## Calculated band gap, density and effective hole mass of crystals of three elements

We consider here 20 crystals of three elements, whose band gap, density and effective hole mass were computed with PBEsol+D3(BJ) in GPAW and are listed in the table that follows. It should be borne in mind that the mean atomic mass follows from the formula rather than from the calculations.

```
crystal      structure  band gap (eV)  mean atomic mass (u)  density (g/cm³)  hole mass (mₑ)
LiAlO2            R-3m          6.473                  16.5              3.4            1.69
K2BrCl            R-3m          4.707                  48.4              2.6            1.47
LiGaO2            R-3m          3.939                  27.2              5.1            1.48
Al2GaN3         Cmc2_1          3.369                  27.6              4.3            0.59
AlGa2N3         Cmc2_1          2.628                  34.7              5.1            0.54
Sr4TeS3          Pm-3m          1.941                  71.8              4.2            0.39
Sr4Te3S          Pm-3m          1.586                  95.7              4.9            0.33
AlGa5P6           C222          1.483                  46.8              3.9            0.23
AlGa2P3           P3m1          1.436                  43.2              3.6            0.25
ZnSnO2            I4mm          1.285                  54.0              5.8            0.54
CaMg2As2         P-3m1          1.085                  47.7              3.6            0.24
LiZnP     half-Heusler          1.072                  34.4              3.9            0.22
Al2SeS           P-6m2          1.026                  41.2              3.1            0.43
Ga2SeS          P6_3mc          1.015                  62.6              4.7            0.28
Al2SeS          P6_3mc          0.957                  41.2              3.1            0.43
LiGaC     half-Heusler          0.913                  29.6              4.9            0.27
BeHgS2             R3m          0.850                  68.4              6.1            0.34
GePbC2           P-4m2          0.585                  76.0              8.7            0.15
ZnHgS2             R3m          0.443                  82.5              6.3            0.18
CsSnAs          P6_3mc          0.386                 108.8              5.5            0.23
```

Taken as a whole, the table shows the band gap increasing with the effective hole mass, albeit not in every case. Compare Al2SeS (P6_3mc) with AlGa5P6: the effective hole mass is larger for Al2SeS (P6_3mc) (0.43 mₑ, against 0.23 mₑ), whereas the band gap is smaller (0.957 eV, against 1.483 eV). A similar departure is seen for BeHgS2 relative to CaMg2As2: with an effective hole mass of 0.34 mₑ against 0.24 mₑ, BeHgS2 has the larger value, and yet its band gap is smaller, 0.850 eV compared with 1.085 eV for CaMg2As2. At 1.69 mₑ, the effective hole mass of LiAlO2 is the largest in the table, whereas that of GePbC2, at 0.15 mₑ, is the smallest. A mean effective hole mass of 1.24 mₑ is found for the 3 crystals that contain oxygen, and one of 0.39 mₑ for the remaining crystals.